### Computed band gap and formation energy across crystals that contain strontium

For 8 crystals that contain strontium, the band gap and formation energy were calculated with PBE using CP2K 2026.2, and the results are collected in the following table. Derived from the formula alone, the mean atomic mass is not a calculated result.

| crystal | band gap (eV) | mean atomic mass (u) | formation energy (eV/atom) |
|---|---|---|---|
| SrMg (CsCl type) | 0.0 | 56.0 | -0.06 |
| SrSn2 (P4_332) | 0.0 | 108.3 | -0.37 |
| Sr2Cd5Pt5 (P-6m2) | 0.0 | 142.7 | -0.45 |
| BaSrGe2S6 (P-6m2) | 0.0 | 56.3 | -0.87 |
| SrLi2Ta2Se7 (I4/mmm) | 0.0 | 84.7 | -0.90 |
| Sr2ZrTiS6 (P-3m1) | 0.0 | 50.7 | -1.61 |
| Sr3ZrNb2O9 (P-3m1) | 0.0 | 45.6 | -2.96 |
| Sr2ZrTiO6 (P4/mcc) | 2.5 | 41.0 | -3.20 |

Among these crystals, the highest formation energy belongs to SrMg (-0.06 eV/atom) and the lowest formation energy to Sr2ZrTiO6 (-3.20 eV/atom). A tendency can be seen for the mean atomic mass to be higher in crystals whose formation energy is higher. For SrMg and Sr2Cd5Pt5 the tendency does not hold. With -0.06 eV/atom, the formation energy of SrMg is higher than the -0.45 eV/atom of Sr2Cd5Pt5, yet its mean atomic mass, 56.0 u, is lower than 142.7 u.